**Crystals of space group Pm and their Young's modulus, Poisson's ratio, Debye temperature and density**

We calculate the Young's modulus, Poisson's ratio, Debye temperature and density of 13 crystals of space group Pm with PET-OMat-S in UPET, and the following table reports the results.

| crystal | Young's modulus (GPa) | Poisson's ratio | elastic Debye temperature (K) | density (g/cm³) |
|---|---|---|---|---|
| AlGa2InAsP3 | 98 | 0.2590 | 361 | 4.1 |
| Ga3In3SbAsP4 | 82 | 0.2620 | 295 | 4.7 |
| ZnAl2SnN4 | 223 | 0.2623 | 604 | 5.0 |
| GaAuTeS | 20 | 0.2899 | 121 | 6.2 |
| CoRuSiGe | 217 | 0.2961 | 451 | 8.0 |
| Mn3PdIrMo3 | 230 | 0.3007 | 387 | 11.5 |
| Al4NiCuRhRu | 191 | 0.3031 | 461 | 6.9 |
| Y4AlGaSb6 | 28 | 0.3122 | 151 | 5.5 |
| PdPt3Si3Ge | 152 | 0.3377 | 300 | 11.3 |
| Nb3Ru3Si2GeSn | 147 | 0.3438 | 339 | 7.9 |
| Ni2Pd2SiGe3 | 122 | 0.3439 | 323 | 8.1 |
| HfCo2NiSi4 | 147 | 0.3453 | 386 | 7.4 |
| CoPd3Pt2Si3 | 120 | 0.3799 | 275 | 11.1 |

Crystals with a higher Debye temperature mostly have a higher Young's modulus as well. Compare AlGa2InAsP3 with PdPt3Si3Ge. The Debye temperature of AlGa2InAsP3 is higher (361 K against 300 K), while its Young's modulus is lower (98 GPa against 152 GPa). The Debye temperature spans a range from 121 K for GaAuTeS to 604 K for ZnAl2SnN4.